# Maximum zone-centre phonon frequency without LO shift, minimum optical phonon frequency, density and volume per atom for a set of crystals of space group I4/mmm

All values in the table are calculated. They cover the maximum zone-centre phonon frequency without LO shift, minimum optical phonon frequency, density and volume per atom of 13 crystals of space group I4/mmm and come from SevenNet-0 runs in SevenNet.

| crystal | max. phonon at Γ, no LO shift (cm⁻¹) | min. optical phonon at Γ (cm⁻¹) | density (g/cm³) | volume per atom (Å³) |
|---|---|---|---|---|
| Mg5Cu2O7 | 510.5 | 84.4 | 4.44 | 9.64 |
| Mg6CdO7 | 585.6 | 77.1 | 4.21 | 10.42 |
| Co2NiPt | 208.1 | 121.6 | 12.66 | 12.19 |
| InCo2Ni | 220.1 | 64.4 | 9.13 | 13.25 |
| Nd2ZnO4 | 680.6 | −130.5 | 7.31 | 13.56 |
| Co2IrSi6 | 377.6 | 82.0 | 6.39 | 13.83 |
| NbPb2O4 | 431.5 | −96.2 | 8.69 | 15.59 |
| YRu2Si2 | 366.2 | 99.6 | 6.85 | 16.83 |
| ThOs2Si2 | 342.3 | 58.5 | 12.63 | 17.58 |
| Nb2Au3 | 220.1 | 53.6 | 14.40 | 17.91 |
| SrRu2As2 | 217.5 | 50.6 | 7.25 | 20.13 |
| Ge2SnTe3 | 101.7 | −82.1 | 6.18 | 28.98 |
| BaCrSb2 | 194.7 | −26.6 | 5.98 | 30.06 |

The highest density belongs to Nb2Au3 (14.40 g/cm³), the lowest density to Mg6CdO7 (4.21 g/cm³). The maximum zone-centre phonon frequency without LO shift and the density do not appear to be related here in any clear way. Averaged over the 4 crystals that contain oxygen, the density is 6.16 g/cm³. For the others it is 9.05 g/cm³. Although their maximum zone-centre phonon frequencies without LO shift are close, at 220.1 cm⁻¹ for Nb2Au3 and 217.5 cm⁻¹ for SrRu2As2, the densities differ clearly: 14.40 g/cm³ against 7.25 g/cm³. Negative entries in the phonon table are imaginary frequencies. They show that the structure is not stable as it stands.